# Crystals of three elements and their degree of spin polarisation near the Fermi level and formation energy

For 6 crystals of three elements we ran r2SCAN calculations in VASP. The table shows the resulting degree of spin polarisation near the Fermi level and formation energy.

```
crystal,degree of spin polarisation (%),formation energy (eV/atom)
MnAlCu2 (Heusler),10.4,-0.237
CrCo2Ge (Heusler),94.4,-0.127
VSi4C5 (R3m),78.7,-0.218
CoPtH6 (R-3),99.9,0.134
MnFe3Co2 (P-3m1),58.5,-0.063
MnPtGe (P4_2/mmc),3.7,-0.452
```

On the whole, a higher degree of spin polarisation near the Fermi level goes with a higher formation energy in this table. Expect some exceptions. The tendency does not hold for CrCo2Ge and MnFe3Co2. The degree of spin polarisation near the Fermi level of CrCo2Ge is 94.4 % and that of MnFe3Co2 is 58.5 %, but the formation energy of CrCo2Ge (-0.127 eV/atom) is lower than that of MnFe3Co2 (-0.063 eV/atom). Among these crystals, CoPtH6 has the highest formation energy (0.134 eV/atom) and MnPtGe the lowest (-0.452 eV/atom).